The change in volume per atom and distance to the site's neighbours of point defects in crystals that contain oxygen

Here we have 10 point defects in crystals that contain oxygen. For each one the table gives the change in volume per atom and distance to the site's neighbours. These are calculated values, from MACE-MPA-0 runs in MACE.

```json
[
  {"crystal": "GeO2", "crystal structure": "C2/m", "defect": "Nb-doped, cell of 36 atoms", "change in volume (%)": 2.884, "mean distance to neighbours (Å)": 1.9561},
  {"crystal": "Si2N2O", "crystal structure": "Cmc2_1", "defect": "8.33% Sb", "change in volume (%)": 1.919, "mean distance to neighbours (Å)": 2.4075},
  {"crystal": "Al2O3", "crystal structure": "R-3", "defect": "F-doped, cell of 40 atoms", "change in volume (%)": 1.156, "mean distance to neighbours (Å)": 2.1292},
  {"crystal": "SrRuO3", "crystal structure": "I4/mcm", "defect": "16.7% N", "change in volume (%)": 1.088, "mean distance to neighbours (Å)": 1.8284},
  {"crystal": "Zr3HfO8", "crystal structure": "Pmm2", "defect": "Sc-doped, cell of 24 atoms", "change in volume (%)": 0.978, "mean distance to neighbours (Å)": 2.1166},
  {"crystal": "ZnCuO2", "crystal structure": "P3m1", "defect": "25% Ga", "change in volume (%)": 0.668, "mean distance to neighbours (Å)": 1.8897},
  {"crystal": "NiO", "crystal structure": "I4/mmm", "defect": "6.25% Fe, +2.4% biaxial strain in the (001) plane", "change in volume (%)": 0.428, "mean distance to neighbours (Å)": 2.1728},
  {"crystal": "LiNbO3", "crystal structure": "R3c", "defect": "F-doped, cell of 40 atoms", "change in volume (%)": -0.143, "mean distance to neighbours (Å)": 2.2387},
  {"crystal": "Bi2TeO2", "crystal structure": "I4/mmm", "defect": "10% Sb", "change in volume (%)": -0.277, "mean distance to neighbours (Å)": 2.1505},
  {"crystal": "In2O3", "crystal structure": "R-3c", "defect": "12.5% Ge", "change in volume (%)": -2.946, "mean distance to neighbours (Å)": 2.0027}
]
```

For Nb-doped GeO2 the change in volume per atom is 2.884 %. No crystal in the table goes above that. For In2O3 with 12.5% Ge it is -2.946 %, and none goes below. Now compare change in volume per atom and distance to the site's neighbours. In this table there is no clear relation between them.